Gap between filled and empty levels and defect formation energy across a set of point defects in crystals that contain cadmium

For 8 point defects in crystals that contain cadmium, we calculated the gap between filled and empty levels and defect formation energy with r2SCAN in VASP 6.6.1, and the results are listed in the table.

```
crystal	crystal structure	defect	gap between filled and empty levels (eV)	defect formation energy (eV)
Mg3Zn2CdSe6	P3m1	Mg-on-Zn antisite (site 2 of 2), cell of 36 atoms	2.0	-1.349
Zn5CdSe3S3	P3m1	S-on-Se antisite (next to 3 Cd and 1 Zn), cell of 36 atoms	1.6	-0.338
Cd4HgTe4Se	Imm2	Hg-on-Cd antisite (next to 4 Te), cell of 30 atoms	0.5	0.765
CdS	rock salt	S interstitial, cell of 33 atoms	0.7	1.615
CdHgTeSe	P3m1	Hg vacancy, cell of 35 atoms	0.0	2.040
Zn5CdTeSe5	Cm	Te-on-Zn antisite (site 2 of 5), cell of 36 atoms	0.7	3.578
Cd2SeS	P3m1	Cd vacancy (next to 1 S and 3 Se), cell of 35 atoms	0.0	3.924
RbCdF3	cubic perovskite	F vacancy, cell of 39 atoms	0.3	5.410
```

It helps to group the crystals. Those that contain zinc, 3 in all, have a mean gap between filled and empty levels of 1.4 eV, while the others come to 0.3 eV. As a rule, the crystals with a larger gap between filled and empty levels have a lower defect formation energy, though the rule is not strict. The Te-on-Zn antisite in Zn5CdTeSe5 and the Hg-on-Cd antisite in Cd4HgTe4Se run against this: the Te-on-Zn antisite in Zn5CdTeSe5 has the larger gap between filled and empty levels (0.7 eV against 0.5 eV), yet its defect formation energy is higher (3.578 eV against 0.765 eV). The defect energies assume neutral defects and atoms exchanged with the pure elements.